Table of density of states near the Fermi level, surface energy and maximum atomic spin moment: films that contain cobalt

The table lists density of states near the Fermi level, surface energy and maximum atomic spin moment for 10 films that contain cobalt, calculated with PBEsol in SIESTA.

```json
[
  {"crystal": "CoS2(001)", "crystal structure": "Pa-3", "film": "5.4 Å", "DOS within 0.2 eV of the Fermi level (states/eV per atom)": 0.330, "surface energy (J/m²)": 0.8, "max. spin moment of an atom (μB)": 0.8},
  {"crystal": "NaCoO2(010)", "crystal structure": "Pmmn", "film": "4.3 Å", "DOS within 0.2 eV of the Fermi level (states/eV per atom)": 0.484, "surface energy (J/m²)": 0.4, "max. spin moment of an atom (μB)": 1.6},
  {"crystal": "MnCoP(010)", "crystal structure": "Pnma", "film": "5.1 Å", "DOS within 0.2 eV of the Fermi level (states/eV per atom)": 0.659, "surface energy (J/m²)": 2.7, "max. spin moment of an atom (μB)": 3.2},
  {"crystal": "Mn2CoNiP2(100)", "crystal structure": "Pmn2_1", "film": "5.1 Å", "DOS within 0.2 eV of the Fermi level (states/eV per atom)": 0.714, "surface energy (J/m²)": 2.5, "max. spin moment of an atom (μB)": 3.3},
  {"crystal": "LaCoAgGe2(100)", "crystal structure": "I-4m2", "film": "4.2 Å", "DOS within 0.2 eV of the Fermi level (states/eV per atom)": 0.727, "surface energy (J/m²)": 1.3, "max. spin moment of an atom (μB)": 0.0},
  {"crystal": "Al2CoAg(110)", "crystal structure": "P4/mmm", "film": "6.0 Å", "DOS within 0.2 eV of the Fermi level (states/eV per atom)": 0.727, "surface energy (J/m²)": 1.8, "max. spin moment of an atom (μB)": 0.4},
  {"crystal": "Co2Si(001)", "crystal structure": "Pnma", "film": "7.0 Å", "DOS within 0.2 eV of the Fermi level (states/eV per atom)": 1.100, "surface energy (J/m²)": 2.8, "max. spin moment of an atom (μB)": 1.2},
  {"crystal": "CoCu(11-20)", "crystal structure": "WC type", "film": "7.4 Å", "DOS within 0.2 eV of the Fermi level (states/eV per atom)": 1.147, "surface energy (J/m²)": 2.7, "max. spin moment of an atom (μB)": 1.8},
  {"crystal": "Co2RhRu2(11-20)", "crystal structure": "R3m", "film": "5.2 Å", "DOS within 0.2 eV of the Fermi level (states/eV per atom)": 1.568, "surface energy (J/m²)": 3.1, "max. spin moment of an atom (μB)": 1.7},
  {"crystal": "CoNi4(100)", "crystal structure": "C2/m", "film": "3.5 Å", "DOS within 0.2 eV of the Fermi level (states/eV per atom)": 1.701, "surface energy (J/m²)": 3.1, "max. spin moment of an atom (μB)": 1.8}
]
```

A higher density of states near the Fermi level tends to go with a higher surface energy. Compare LaCoAgGe2(100) with MnCoP(010). With 0.727 states/eV per atom, LaCoAgGe2(100) has the higher density of states near the Fermi level (against 0.659 states/eV per atom), yet its surface energy of 1.3 J/m² is lower than the 2.7 J/m² of MnCoP(010). The density of states near the Fermi level of Mn2CoNiP2(100) (0.714 states/eV per atom) is close to that of LaCoAgGe2(100) (0.727 states/eV per atom). Their surface energies, 2.5 J/m² and 1.3 J/m², are not.